The table lists the band gap, maximum zone-centre phonon frequency without LO shift and minimum optical phonon frequency of 14 crystals of space group R3m. All values were calculated with PBEsol in VASP.

| crystal | band gap (eV) | max. phonon at Γ, no LO shift (cm⁻¹) | min. optical phonon at Γ (cm⁻¹) |
|---|---|---|---|
| RbO3F | 2.35 | 992.5 | −162.2 |
| BaSrZr2O6 | 3.27 | 820.8 | −142.3 |
| ZrHfPb2O6 | 2.97 | 805.0 | −83.1 |
| Hf2GeN4 | 0.39 | 828.5 | −72.0 |
| Zn4CdTe5 | 0.89 | 197.3 | 22.2 |
| ScCdSbS | 0.27 | 341.4 | 25.9 |
| GaIn4Sb3As2 | 0.00 | 207.9 | 25.9 |
| TlSiP | 0.00 | 456.9 | 29.6 |
| Al4CdAs4S | 1.44 | 446.4 | 38.6 |
| YInS2 | 0.60 | 265.2 | 43.1 |
| InSiP | 0.77 | 460.7 | 45.8 |
| Bi3Sb | 0.00 | 129.3 | 48.9 |
| K3Li3AsP | 1.06 | 538.7 | 62.3 |
| KCNO | 4.43 | 2232.5 | 116.0 |

No crystal in the table exceeds the minimum optical phonon frequency of KCNO, which is 116.0 cm⁻¹. None falls below that of RbO3F, which is −162.2 cm⁻¹. Sorting the crystals by minimum optical phonon frequency does not put them in any clear order of maximum zone-centre phonon frequency without LO shift. Split the table into the 4 crystals that contain oxygen and the others. The mean minimum optical phonon frequency is −67.9 cm⁻¹ in the first group. It is 27.0 cm⁻¹ in the second. Negative entries in the phonon table stand for imaginary frequencies. An imaginary frequency means that the structure is not stable in this form.